Calculations with r2SCAN in GPAW 26.7.0 yielded the electron affinity, ionisation energy and band gap of 7 sheets that contain selenium, which are listed below. Structural relaxation had been carried out beforehand using rev-vdW-DF2.

```
crystal                       form  electron affinity (eV)  ionisation energy (eV)  band gap (eV)
GaSe                  single layer                    3.64                    6.13          2.492
WSe2       turned 180°, Se over Se                    3.64                    5.29          1.657
PtSe2                 single layer                    4.41                    5.95          1.539
Ge4Se3S               single layer                    3.26                    4.70          1.441
WMoTe2Se2             single layer                    3.67                    5.05          1.378
Ge2SeS                    4 layers                    3.59                    4.87          1.283
GeSe                      4 layers                    3.70                    4.73          1.035
```

Among the crystals considered, GaSe has the largest band gap (2.492 eV) and GeSe the smallest (1.035 eV). Crystals with a higher ionisation energy tend to have a larger band gap as well. An exception is Ge2SeS: its ionisation energy (4.87 eV) is higher than that of Ge4Se3S (4.70 eV), yet its band gap (1.283 eV) is smaller than that of Ge4Se3S (1.441 eV). Averaged over the 3 crystals that contain germanium, the band gap is 1.253 eV, and over the others 1.766 eV.